Entries: 7 gallium vacancies in crystals that contain phosphorus. For each, maximum shift of a host atom and maximum atomic spin moment as calculated with r2SCAN (VASP).

| crystal | crystal structure | defect | max. shift of a host atom (Å) | max. spin moment of an atom (μB) |
|---|---|---|---|---|
| ZnGaPS | R3m | Ga vacancy, cell of 27 atoms | 0.182 | 0.357 |
| AlGa4InP6 | P3m1 | Ga vacancy (site 2 of 4), cell of 35 atoms | 0.106 | 0.317 |
| Al3Ga2P5 | Cm | Ga vacancy (site 1 of 2), cell of 29 atoms | 0.038 | 0.302 |
| Al3GaAs2P2 | Pm | Ga vacancy, cell of 31 atoms | 0.090 | 0.293 |
| AlGa2P3 | Imm2 | Ga vacancy, cell of 29 atoms | 0.033 | 0.289 |
| Ga2In3As2P3 | R3m | Ga vacancy (next to 3 As and 1 P), cell of 29 atoms | 0.148 | 0.279 |
| Ga3AsP2 | Cm | Ga vacancy (site 4 of 6), cell of 35 atoms | 0.238 | 0.183 |

Checked maximum shift of a host atom against maximum atomic spin moment: no clear connection in these data. Range of maximum shift of a host atom: from 0.033 Å for the Ga vacancy in AlGa2P3 to 0.238 Å for the Ga vacancy in Ga3AsP2. The 4 crystals that contain aluminium average 0.067 Å in maximum shift of a host atom. The others average 0.189 Å.